**Table of density and volume per atom for crystals of three elements**

The following table gives the density and volume per atom for 18 crystals of three elements. The values are results of PBE calculations run in VASP. The column for mean atomic mass requires no calculation, since it is determined by the chemical formula.

```
crystal             density (g/cm³)  mean atomic mass (u)  volume per atom (Å³)
Ba2ReTe4 (P6/mmm)              6.17                138.75                  37.4
MgZn2Te3 (P6_3mc)              4.77                 89.64                  31.2
Sr2TeO (P4/mmm)                4.46                 79.71                  29.7
Sc2AsSe (P-4m2)                3.61                 60.95                  28.1
Zn2CdSe3 (P3m1)                5.18                 80.01                  25.7
Ca2PbB (P4/mmm)                5.05                 74.54                  24.5
Al5InAs6 (Cm)                  3.97                 58.27                  24.4
Ga2SnSe (P6/mmm)               6.11                 84.28                  22.9
Al3SiSe4 (I4/mmm)              4.32                 53.11                  20.4
Al3B2Sb (Cmmm)                 3.47                 37.39                  17.9
Mg2BeS3 (P-3m1)                2.67                 25.63                  15.9
Sc2SiF2 (P6_3/mmc)             3.29                 31.20                  15.8
Nb2Si2O (P-3m1)                5.98                 51.60                  14.3
Cr2PbO3 (P-4m2)                7.12                 59.86                  14.0
Co5RuSi6 (P4/mmm)              6.99                 47.02                  11.2
Zr3SiO8 (P-43m)                5.51                 35.81                  10.8
Al3RuB5 (P-62m)                4.57                 26.23                   9.5
Be2WN3 (P-3m1)                 7.89                 40.65                   8.6
```

- Of all crystals listed, Ba2ReTe4 shows the largest volume per atom (37.4 Å³). At the other end of the range stands Be2WN3, with 8.6 Å³.
- Crystals with a larger volume per atom tend to have a higher mean atomic mass as well, although the relation is not strict.
- Against this tendency, Mg2BeS3 has a larger volume per atom than Be2WN3 (15.9 Å³ and 8.6 Å³) but a lower mean atomic mass (25.63 u and 40.65 u).
- Sc2AsSe and Ga2SnSe also depart from the tendency. The volume per atom of Sc2AsSe is larger (28.1 Å³ compared with 22.9 Å³), but its mean atomic mass is lower, at 60.95 u against 84.28 u for Ga2SnSe.
- Averaged over the 3 crystals that contain tellurium, the volume per atom is 32.8 Å³. The average for the other crystals is 17.6 Å³.